### Selected crystals of four elements: calculated longitudinal speed of sound, bulk modulus and density

Values of longitudinal speed of sound, bulk modulus and density are given for 10 crystals of four elements. They were obtained from PET-OMat-S calculations run in UPET 0.3.1.

```
crystal              longitudinal speed of sound (km/s)  bulk modulus (GPa)  density (g/cm³)
Mg3Zn3SeS5 (P3m1)                                 5.327                  58            3.163
Al4GaBN6 (P3m1)                                   8.907                 200            3.741
Y4AlGa3N8 (P3m1)                                  6.078                 123            4.919
Zn3TeSeS (Imm2)                                   4.240                  54            4.949
LiSnTeSe (R3m)                                    3.298                  33            5.431
Ti2NbCN2 (I4/mmm)                                 8.809                 271            6.136
Ti4Co3IrSb4 (P-43m)                               5.263                 133            8.162
TiCoRuMo (Pmmm)                                   5.331                 199            8.995
ZrHfNiP (P2_1/m)                                  5.489                 156            9.063
In4NiAg6Au (Cm)                                   3.188                  78           10.042
```

The longitudinal speed of sound ranges from 3.188 km/s for In4NiAg6Au to 8.907 km/s for Al4GaBN6. Crystals with a higher bulk modulus tend to have a higher longitudinal speed of sound. Counter to this, TiCoRuMo combines a higher bulk modulus than Y4AlGa3N8 (199 GPa against 123 GPa) with a lower longitudinal speed of sound (5.331 km/s against 6.078 km/s).